# Computed Poisson's ratio and bulk modulus across crystals of three elements

The table lists the Poisson's ratio and bulk modulus of 9 crystals of three elements, calculated with PBEsol in VASP.

```
crystal           Poisson's ratio  bulk modulus (GPa)
RbK3Br4 (Pm-3m)            0.2798                15.0
Be4SO3 (P-43m)             0.2231               167.3
TeSeO6 (R-3)               0.1241               112.7
Al2SeS2 (Imm2)             0.2433                33.3
Sc3SnB (Pm-3m)             0.1772                88.8
HfSiO (P4/nmm)             0.2427               190.8
Si2CO6 (C2)                0.1916                79.5
W3GeO8 (Immm)              0.3283               260.9
Cu3AgCl4 (P-43m)           0.4534                56.0
```

Of all entries, Cu3AgCl4 has the highest Poisson's ratio, 0.4534, and TeSeO6 the lowest, 0.1241. In this table, bulk modulus and Poisson's ratio show no clear relation.